# The electron affinity, band gap and ionisation energy of films with (100) faces

Here are 10 films with (100) faces, each with its electron affinity, band gap and ionisation energy as calculated using MS2 in VASP. The structures used here come from an earlier relaxation with PBE, a different method from the one used for the values.

```
crystal	crystal structure	film	electron affinity (eV)	band gap (eV)	ionisation energy (eV)
Si4GeSn(100)	Imm2	4.0 Å, H-capped	3.1	2.0	5.055
LiAg3Cl4(100)	C2/m	6.4 Å	3.7	2.3	5.992
YTaO4(100)	I-4m2	8.0 Å	3.0	3.7	6.688
ZrTiO4(100)	I-4m2	5.9 Å	3.9	2.9	6.767
ZnSnO3(100)	C2/m	10.4 Å	5.1	1.7	6.895
Al2O3(100)	C2/m	17.4 Å	2.4	4.6	7.001
NaTaO3(100)	Cmcm	14.4 Å	3.5	3.8	7.373
GeSnO4(100)	P-42_1m	9.3 Å	6.4	1.8	8.250
SnO2(100)	rutile	12.1 Å	6.6	1.6	8.271
SiO2(100)	rutile	10.6 Å	3.8	5.1	8.898
```

Of all the crystals here, SiO2(100) has the largest band gap, at 5.1 eV, and SnO2(100) the smallest band gap, at 1.6 eV. As a loose trend, the band gap is smaller in those crystals whose electron affinity is larger. The comparison of SiO2(100) with Si4GeSn(100) goes against the trend. With 3.8 eV to 3.1 eV, SiO2(100) has the larger electron affinity, but with 5.1 eV to 2.0 eV, its band gap is the larger of the two. Averaged over the 4 crystals that contain tin, the band gap is 1.8 eV. For the others, it is 3.7 eV.